## Band gap, mean nearest-neighbour distance, minimum optical phonon frequency and maximum zone-centre phonon frequency without LO shift of crystals of two elements from calculation

The table below lists the band gap, mean nearest-neighbour distance, minimum optical phonon frequency and maximum zone-centre phonon frequency without LO shift of 10 crystals of two elements, all of which were calculated with BLYP in VASP.

| crystal | structure | band gap (eV) | mean nearest-neighbour distance (Å) | min. optical phonon at Γ (cm⁻¹) | max. phonon at Γ, no LO shift (cm⁻¹) |
|---|---|---|---|---|---|
| SiGe | Pmma | 0.1 | 2.448 | 108 | 438 |
| GaP | wurtzite | 1.1 | 2.423 | 83 | 337 |
| AlP | wurtzite | 2.2 | 2.407 | 116 | 412 |
| MgB2 | P6/mmm | 0.0 | 2.025 | 311 | 684 |
| TaB2 | P6/mmm | 0.0 | 2.022 | 352 | 735 |
| Li2O | antifluorite | 5.3 | 2.013 | 413 | 512 |
| BP | wurtzite | 1.6 | 1.984 | 228 | 771 |
| MnB2 | P6/mmm | 0.0 | 1.919 | 329 | 781 |
| AlN | wurtzite | 4.2 | 1.913 | 245 | 709 |
| SiC | Pmma | 0.0 | 1.779 | 214 | 964 |

- The maximum zone-centre phonon frequency without LO shift spans a range from 337 cm⁻¹ for GaP up to 964 cm⁻¹ for SiC.
- As a rule, though not without exceptions, the crystals with a higher maximum zone-centre phonon frequency without LO shift are those with a smaller mean nearest-neighbour distance.
- An exception to the trend appears when BP is compared with AlN. The maximum zone-centre phonon frequency without LO shift of BP, 771 cm⁻¹, is higher than that of AlN, 709 cm⁻¹, and still its mean nearest-neighbour distance is larger, 1.984 Å against 1.913 Å.
- The series BP 771 cm⁻¹, AlP 412 cm⁻¹, GaP 337 cm⁻¹ differs only in one element, which moves down a group of the periodic table, and the maximum zone-centre phonon frequency without LO shift drops with every step.